## Calculated formation energies for a set of crystals of space group R3m that contain phosphorus

The table below lists the formation energies of 9 crystals of space group R3m that contain phosphorus, calculated with PBE in GPAW 26.7.0. Mean atomic masses were not computed in this study but derived from the formulas.

```
crystal        mean atomic mass (u)  formation energy (eV/atom)
AlTlAsP                       84.31                       −0.14
GaInSbP                       84.32                       −0.22
Al4In4Sb4As3P                 81.87                       −0.23
Al4In4Sb4AsP3                 76.38                       −0.24
AlGaSbP                       62.36                       −0.29
AlIn3AsP3                     67.41                       −0.33
AlGa3P3N                      42.88                       −0.36
K4ZnAsP                       46.81                       −0.44
CaHfPN                        65.89                       −1.26
```

Of all the crystals in the table, AlTlAsP has the highest formation energy (−0.14 eV/atom) and CaHfPN has the lowest formation energy (−1.26 eV/atom). Crystals with a higher mean atomic mass tend to have a higher formation energy as well, though not without exceptions. CaHfPN goes against the trend when set beside AlGa3P3N. Its mean atomic mass is higher, 65.89 u against 42.88 u, while its formation energy is lower, −1.26 eV/atom against −0.36 eV/atom. Mean formation energy: −0.27 eV/atom for the 6 crystals that contain aluminium, −0.64 eV/atom for all others.